### Memo on volume per atom and density of crystals of space group P-3m1

The table below lists the volume per atom and density of 15 crystals of space group P-3m1, which I calculated with MACE-MPA-0 in MACE 0.3.16.

\begin{tabular}{lrr}
\hline
crystal & volume per atom (Å³) & density (g/cm³) \\
\hline
MgCd2O3 & 12.26 & 6.7 \\
AlCo2Si2 & 12.41 & 5.4 \\
BaSr2Ti3O9 & 12.55 & 5.3 \\
La2YSc3O9 & 13.55 & 5.3 \\
CoGe & 14.54 & 7.5 \\
ZnAu2SnO4 & 14.56 & 9.2 \\
Al2Cu & 14.72 & 4.4 \\
Fe5CoSe6 & 15.84 & 7.1 \\
Pt3Mo2 & 15.86 & 16.3 \\
SrMn2P2 & 18.30 & 4.7 \\
Na2PtC2 & 18.90 & 4.7 \\
InCu & 18.97 & 7.8 \\
Hf2Nb & 21.14 & 11.8 \\
SnPb2S3 & 26.49 & 6.6 \\
K3I2Br & 43.28 & 2.9 \\
\hline
\end{tabular}

There is no consistent pattern linking density to volume per atom among these entries. I compute density as mean atomic mass over volume per atom. For mass in u and volume in Å³, the factor 1.6605 converts the result to g/cm³.